Comparing crystals that contain sulfur by effective hole mass, density, formation energy and mean nearest-neighbour distance

For 15 crystals that contain sulfur we calculated the effective hole mass, density, formation energy and mean nearest-neighbour distance with r2SCAN+D3(BJ) in VASP, and the results are in the table below.

| crystal | structure | hole mass (mₑ) | density (g/cm³) | formation energy (eV/atom) | mean nearest-neighbour distance (Å) |
|---|---|---|---|---|---|
| In4Se3S | P-3m1 | 0.257 | 5.2 | −0.680 | 2.6137 |
| ZrHfSe3S | Cm | 0.301 | 6.0 | −1.647 | 2.6065 |
| Ga8TeSe6S | Cm | 0.321 | 5.0 | −0.649 | 2.4385 |
| Ga2SeS | Cm | 0.362 | 4.5 | −0.671 | 2.3830 |
| In4SeS3 | P1 | 0.382 | 5.4 | −0.716 | 2.5692 |
| TiSnSeS3 | P3m1 | 0.500 | 4.3 | −0.988 | 2.5229 |
| GaSb3Te2SeS3 | Cm | 0.576 | 5.4 | −0.283 | 2.6233 |
| W3Se2S4 | Cm | 0.698 | 8.2 | −0.853 | 2.4314 |
| WMo3Se2S6 | Imm2 | 0.759 | 6.1 | −0.948 | 2.4203 |
| Hf4TiSnS12 | P-1 | 0.765 | 5.3 | −1.587 | 2.5022 |
| MoSeS | P6_3mc | 0.799 | 6.0 | −0.898 | 2.4450 |
| Bi5SbS9 | Cm | 0.832 | 6.2 | −0.444 | 2.7365 |
| Mo4TeSe3S4 | Pm | 0.926 | 6.2 | −0.828 | 2.4587 |
| Hf4PtSe8S2 | P3m1 | 1.656 | 7.5 | −1.402 | 2.6056 |
| PdPt3S8 | R-3m | 1.929 | 6.7 | −0.448 | 2.3825 |

There is a rough trend that the effective hole mass is larger where the density is higher. The trend breaks for ZrHfSe3S and TiSnSeS3. ZrHfSe3S has a density of 6.0 g/cm³ and TiSnSeS3 one of 4.3 g/cm³, yet the effective hole mass is 0.301 mₑ for ZrHfSe3S and 0.500 mₑ for TiSnSeS3, so smaller for ZrHfSe3S. The mean effective hole mass is 0.628 mₑ for the 12 crystals that contain selenium and 1.175 mₑ for all other crystals in the table.